The table below holds the maximum atomic spin moment, mean nearest-neighbour distance and minimum direct gap of 6 crystals that contain selenium, obtained from r2SCAN calculations performed in VASP.

\begin{tabular}{lrrrr}
\hline
crystal & structure & max. spin moment of an atom (μB) & mean nearest-neighbour distance (Å) & minimum direct gap (eV) \\
\hline
Cr4Se3S3 & R3 & 2.982 & 2.437 & 0.4 \\
LaCrSe3 & R-3c & 3.109 & 2.620 & 0.3 \\
Fe6TeSe5 & R32 & 3.209 & 2.504 & 0.7 \\
KFeSe2 & C2/c & 3.381 & 2.621 & 1.2 \\
MnSe & NiAs type & 4.320 & 2.703 & 1.6 \\
La2Mn2Se2O3 & I4/mmm & 4.351 & 2.366 & 1.6 \\
\hline
\end{tabular}

The largest maximum atomic spin moment belongs to La2Mn2Se2O3 (4.351 μB), the smallest to Cr4Se3S3 (2.982 μB). Crystals with a larger maximum atomic spin moment tend to have a larger minimum direct gap as well. Compared with Cr4Se3S3, LaCrSe3 has a larger maximum atomic spin moment, 3.109 μB against 2.982 μB, and nevertheless a smaller minimum direct gap, 0.3 eV against 0.4 eV.